## Computed density and band gap in crystals of space group P3m1

The table below lists the density and band gap of 11 crystals of space group P3m1, which I calculated with HSE06 in VASP. The mean atomic mass in the table is not a result of the calculations. It follows directly from the formula.

```
crystal     density (g/cm³)  band gap (eV)  mean atomic mass (u)
Hg3Se2S                7.72           0.00                 132.0
HgPbSeS                6.64           1.17                 129.7
CdHgSeS                6.40           0.78                 106.0
AlAgTe2                6.03           0.53                  97.5
MgZn2BeTe4             4.93           2.59                  84.3
Ga2SbAs                5.40           0.00                  84.0
ZnCdSe2                5.36           1.64                  83.9
Zn5HgSe2S4             5.12           1.85                  67.8
Mg5HgSe2S4             3.46           2.24                  50.7
ZnS                    4.04           3.30                  48.7
InAlN2                 5.48           2.17                  42.5
```

Where the band gap is larger, the density is mostly lower. Not every pair fits. For HgPbSeS and Ga2SbAs the band gap is 1.17 eV and 0.00 eV, the density 6.64 g/cm³ and 5.40 g/cm³, so HgPbSeS has the higher density in spite of its larger band gap. Splitting the table into the 4 crystals that contain zinc and the rest, I find mean values of band gap of 2.34 eV and 0.98 eV.